# Films with (110) faces: ionisation energy, band gap and electron affinity

For this table I ran VASP 6.6.1 with PBE+D4 on 6 films with (110) faces and took their ionisation energy, band gap and electron affinity from the output. The crystal structures I started from were relaxed with PBE.

\begin{tabular}{lrrrrr}
\hline
crystal & crystal structure & film & ionisation energy (eV) & band gap (eV) & electron affinity (eV) \\
\hline
AlAs(110) & zinc blende & 16.2 Å & 5.3 & 1.0 & 4.29 \\
GaAs(110) & zinc blende & 16.3 Å & 4.9 & 0.7 & 4.21 \\
BaSe(110) & rock salt & 18.9 Å & 3.9 & 1.7 & 2.24 \\
KI(110) & CsCl type & 6.1 Å & 5.1 & 3.1 & 1.99 \\
KCl(110) & CsCl type & 8.1 Å & 5.5 & 4.1 & 1.40 \\
BaSrO2(110) & P4/mmm & 8.2 Å & 3.0 & 1.8 & 1.20 \\
\hline
\end{tabular}

As far as I can see, electron affinity tends to drop as band gap rises in this set. An exception I noticed is AlAs(110): its band gap of 1.0 eV is above the 0.7 eV of GaAs(110), but its electron affinity, 4.29 eV, is larger than the 4.21 eV I get for GaAs(110). The spread in electron affinity is set by AlAs(110), at 4.29 eV, and BaSrO2(110), at 1.20 eV.